Results for films with (10-10) faces that contain nickel: work function and maximum atomic spin moment

This table contains 7 films with (10-10) faces that contain nickel together with their work function and maximum atomic spin moment. None of the values were taken from elsewhere, since I calculated all of them with PBEsol in GPAW.

\begin{tabular}{lrrrr}
\hline
crystal & crystal structure & film & work function (eV) & max. spin moment of an atom (μB) \\
\hline
Cr3NiSb4(10-10) & P-3m1 & 6.8 Å & 4.7 & 2.927 \\
MnNiTe2(10-10) & P-3m1 & 10.4 Å & 4.6 & 3.503 \\
CoNi(10-10) & R-3m & 5.6 Å & 4.8 & 1.848 \\
Al2CoNiCu2(10-10) & – & 7 Å, Co at the surface & 4.9 & 1.019 \\
FeNi(10-10) & R-3m & 5.0 Å & 4.7 & 2.830 \\
NiCu(10-10) & R-3m & 5.0 Å & 4.9 & 0.586 \\
NiPd(10-10) & R-3m & 4.6 Å & 5.0 & 0.925 \\
\hline
\end{tabular}

I found the largest maximum atomic spin moment for MnNiTe2(10-10), at 3.503 μB, while the smallest belongs to NiCu(10-10), at 0.586 μB. The work function and the maximum atomic spin moment mostly move in opposite directions: when the work function is larger, the maximum atomic spin moment is usually smaller. I noticed at least one case that does not fit. With 5.0 eV, the work function of NiPd(10-10) is larger than the 4.9 eV of NiCu(10-10), but the maximum atomic spin moment of NiPd(10-10) is larger, at 0.925 μB against 0.586 μB.